Computed minimum direct gap and lattice parameter a of crystals of space group P3m1 that contain selenium

This file holds minimum direct gap and lattice parameter a for 14 crystals of space group P3m1 that contain selenium. The values come from AM05 calculations run in VASP. Unlike the other values, the mean atomic mass does not come from the calculations. It is fixed by the formula.

| crystal | minimum direct gap (eV) | mean atomic mass (u) | a (Å) |
|---|---|---|---|
| MgZnSe2 | 1.637 | 62 | 4.10 |
| Zn2SeS | 1.548 | 60 | 3.89 |
| Zn3Se2S | 1.407 | 64 | 3.93 |
| Mg6TeSeS4 | 1.271 | 40 | 4.14 |
| BaZnSe2 | 1.073 | 90 | 4.42 |
| Cd6SeS5 | 0.825 | 76 | 4.17 |
| Zn3Te2Se | 0.643 | 88 | 4.21 |
| Cd3Se2S | 0.629 | 88 | 4.26 |
| CdPb2SeS2 | 0.600 | 112 | 4.12 |
| AgSbSe2 | 0.507 | 97 | 4.69 |
| Cd3Te2Se | 0.309 | 112 | 4.52 |
| MgHgSe2 | 0.302 | 96 | 4.31 |
| Zn6TeSeS4 | 0.253 | 61 | 3.92 |
| Cd2TeSe | 0.229 | 108 | 4.47 |

AgSbSe2 has the largest lattice parameter a in the table, 4.69 Å. Zn2SeS has the smallest lattice parameter a, 3.89 Å. In most cases, the mean atomic mass is higher where the lattice parameter a is larger. This is a tendency, not a rule. Compare BaZnSe2 and CdPb2SeS2. BaZnSe2 has the larger lattice parameter a, 4.42 Å against 4.12 Å. But its mean atomic mass is lower, 90 u against 112 u. Compare Mg6TeSeS4 (lattice parameter a 4.14 Å, mean atomic mass 40 u) with Cd6SeS5 (lattice parameter a 4.17 Å, mean atomic mass 76 u). The lattice parameter a is close, the mean atomic mass is clearly different.